# Data for point defects in crystals that contain phosphorus: calculated gap between filled and empty levels and maximum atomic spin moment

We calculated the gap between filled and empty levels and maximum atomic spin moment of 10 point defects in crystals that contain phosphorus with PBE+D3(BJ). The calculations were run in GPAW, and the results are collected in the table below.

```
crystal   crystal structure                                                                defect  gap between filled and empty levels (eV)  max. spin moment of an atom (μB)
NiPS3                  C2/m                                    S-on-Ni antisite, cell of 30 atoms                                      0.06                             1.138
AlPS4                  P222                                            Br-doped, cell of 24 atoms                                      0.46                             0.203
ZnCdP2S6                 C2                       P-on-S antisite (site 2 of 3), cell of 30 atoms                                      0.00                             0.181
TiPI                   P3m1                                             S-doped, cell of 27 atoms                                      0.00                             0.143
Pd3P2S8               P-3m1                                                              11.1% In                                      0.07                             0.162
ZnPS3                  C2/m                                    Zn-on-P antisite, cell of 30 atoms                                      0.00                             0.112
GaAlP2                  R3m  Ge-doped, +4.5% biaxial strain in the (0001) plane, cell of 28 atoms                                      0.00                             0.084
SiPBr                  Ima2                                             S-doped, cell of 30 atoms                                      0.13                             0.201
AlBPN                   R3m                                           N vacancy, cell of 27 atoms                                      0.00                             0.062
ZrPCl                  P3m1   O-doped, +2.4% biaxial strain in the (0001) plane, cell of 27 atoms                                      0.00                             0.059
```

The largest maximum atomic spin moment in the table belongs to the S-on-Ni antisite in NiPS3 (1.138 μB). The smallest maximum atomic spin moment belongs to O-doped ZrPCl (0.059 μB). The maximum atomic spin moment and the gap between filled and empty levels tend to go together here. Where the maximum atomic spin moment is larger, the gap between filled and empty levels is mostly larger as well. One exception is the S-on-Ni antisite in NiPS3. Its maximum atomic spin moment is larger than that of S-doped SiPBr (1.138 μB against 0.201 μB), yet its gap between filled and empty levels is smaller (0.06 eV against 0.13 eV). Br-doped AlPS4 and S-doped SiPBr have nearly the same maximum atomic spin moment (0.203 μB and 0.201 μB), but clearly different gaps between filled and empty levels: 0.46 eV and 0.13 eV.